The table below lists the change in volume per atom, density of states near the Fermi level and distance to the site's neighbours of 11 point defects in crystals that contain carbon, all calculated with PBEsol in VASP.

```
crystal  crystal structure                      defect  change in volume (%)  DOS within 0.4 eV of the Fermi level (states/eV per atom)  mean distance to neighbours (Å)
VSi5C6               P-4m2                      20% Sb                  8.11                                                        0.3                             2.12
TaNbCN                P3m1                    11.1% Se                  3.54                                                        0.5                             2.43
CoCuBC                Amm2  Ru-doped, cell of 32 atoms                  1.64                                                        0.5                             2.26
Ta3NbC2               P2/m                       25% B                  1.23                                                        0.5                             2.22
V3WC4                Pm-3m                     12.5% B                  0.98                                                        0.5                             2.17
ZrHf2C3               P2/m                     8.33% B                  0.84                                                        0.2                             2.35
Hf2CN                 R-3m                    7.14% Sn                  0.72                                                        0.2                             2.30
ZrTiC2                R-3m                     14.3% W                 -0.18                                                        0.2                             2.18
Zr2CS             P6_3/mmc                    6.25% Hf                 -0.21                                                        0.2                             2.28
TiTaC2                R-3m  Mn-doped, cell of 28 atoms                 -0.96                                                        0.3                             2.14
Si7C                 P-43m   N-doped, cell of 32 atoms                 -1.90                                                        0.1                             1.78
```

In this set, VSi5C6 with 20% Sb has the largest change in volume per atom, 8.11 %, and N-doped Si7C the smallest, -1.90 %. As a rough rule, crystals with a larger change in volume per atom here also tend to have a higher density of states near the Fermi level, though not in every case. VSi5C6 with 20% Sb and Ta3NbC2 with 25% B go against the trend. The change in volume per atom is larger for VSi5C6 with 20% Sb (8.11 % versus 1.23 %), but the density of states near the Fermi level of VSi5C6 with 20% Sb (0.3 states/eV per atom) is lower than that of Ta3NbC2 with 25% B (0.5 states/eV per atom).